Calculated values (r2SCAN+D3(BJ)-ATM, the unnamed code) of the mean nearest-neighbour distance, formation energy and density for 7 crystals that contain ruthenium follow. The mean atomic mass column follows directly from each formula.

```
crystal     structure  mean atomic mass (u)  mean nearest-neighbour distance (Å)  formation energy (eV/atom)  density (g/cm³)
RuWN2            P3m1                    78                                2.066                      0.0546            12.96
Ru2B3        P6_3/mmc                    47                                2.047                     -0.3583             8.38
LaDyRu6B3C      P-6m2                    79                                2.303                     -0.3659            10.10
RuPSe          P2_1/c                    70                                2.385                     -0.5675             7.18
Ru3WO8           Immm                    51                                1.921                     -1.4843             7.96
NbIrRu2O8        Imm2                    51                                1.966                     -1.5687             7.86
TiV2RuO8         Imm2                    32                                1.840                     -2.4248             5.21
```

Formation energy and density tend to rise together in this table. An exception: Ru2B3, with formation energy -0.3583 eV/atom, has a density of 8.38 g/cm³, while LaDyRu6B3C, with formation energy -0.3659 eV/atom, has 10.10 g/cm³. So Ru2B3 has the higher formation energy, but its density is lower.